Consider the following 14 films with (010) faces. Their electron affinity and minimum direct gap were calculated using VASP 6.6.1 at the PBEsol level, and the results are given in the table. Before these calculations were made, each structure was relaxed using PBE.

\begin{tabular}{lrrrr}
\hline
crystal & crystal structure & film & electron affinity (eV) & minimum direct gap (eV) \\
\hline
GeSnN2(010) & Ima2 & 7.8 Å & 3.59 & 1.85 \\
Si2N2O(010) & Cmc2\_1 & 8.3 Å & 3.73 & 2.96 \\
In2Te2S(010) & Cm & 8.5 Å & 4.21 & 1.28 \\
TlAgTe(010) & Pnma & 9.9 Å & 3.59 & 1.20 \\
Ga3AlAs4(010) & Cm & 10.2 Å & 4.00 & 1.22 \\
Sn2Pb3S5(010) & C2/m & 4.2 Å & 3.29 & 1.65 \\
ZnGeN2(010) & Pna2\_1 & 13.0 Å & 4.54 & 1.50 \\
MgSiP2(010) & Pna2\_1 & 8.1 Å & 4.06 & 1.63 \\
CaMgF4(010) & Cmmm & 3.6 Å & 2.93 & 3.91 \\
Na2S(010) & Pnma & 10.8 Å & 2.34 & 1.79 \\
YSc2N3(010) & Immm & 4.7 Å & 2.73 & 0.45 \\
Li4SiGeS6(010) & Cm & 11.8 Å & 3.60 & 2.46 \\
Si7Ge(010) & Cmm2 & 4.7 Å, H-capped & 4.08 & 1.76 \\
SiO2(010) & Pna2\_1 & 10.7 Å & 4.52 & 3.62 \\
\hline
\end{tabular}

No clear tendency links the minimum direct gaps to the electron affinities of these crystals. Of all the crystals listed, ZnGeN2(010) has the largest electron affinity (4.54 eV) and Na2S(010) the smallest (2.34 eV). Na2S(010) and Si7Ge(010) have almost the same minimum direct gap, 1.79 eV and 1.76 eV, but clearly different electron affinities: 2.34 eV and 4.08 eV.